Lattice parameter a and elastic constant C44 of crystals of space group I4/mmm that contain carbon

This table covers 16 crystals of space group I4/mmm that contain carbon. Listed are lattice parameter a and elastic constant C44, calculated at the MACE-MPA-0 level with MACE 0.3.16.

```
crystal    a (Å)  C44 (GPa)
TaV4C5    2.9994      148.6
Ti2VC3    3.0160      166.8
Ti5C2N3   3.0347      169.4
Ga2InC2   3.0444       31.0
Nb2MoCN2  3.1015       39.7
Hf2CrCN2  3.1035      103.7
HfTi2C3   3.1641      171.2
Ta2NbC3   3.1706      170.7
Hf2TaC3   3.2404      212.5
Zr2WC3    3.2409      181.7
Zr2HfCN2  3.2594      144.8
Zr3CN2    3.2835      145.6
Zr5C2N3   3.2962      145.6
CaC2      3.9147        4.9
SrC2      4.0914        1.8
ZrTa7C8   4.4966      190.7
```

The highest elastic constant C44 in the table belongs to Hf2TaC3 at 212.5 GPa, the lowest to SrC2 at 1.8 GPa. The data show no consistent pattern between lattice parameter a and elastic constant C44.

Of the crystals, 4 contain tantalum. Their elastic constant C44 averages 180.6 GPa, against 108.8 GPa for the remainder. For TaV4C5 and Ga2InC2, lattice parameter a is nearly equal at 2.9994 Å and 3.0444 Å, while elastic constant C44 differs clearly, 148.6 GPa against 31.0 GPa.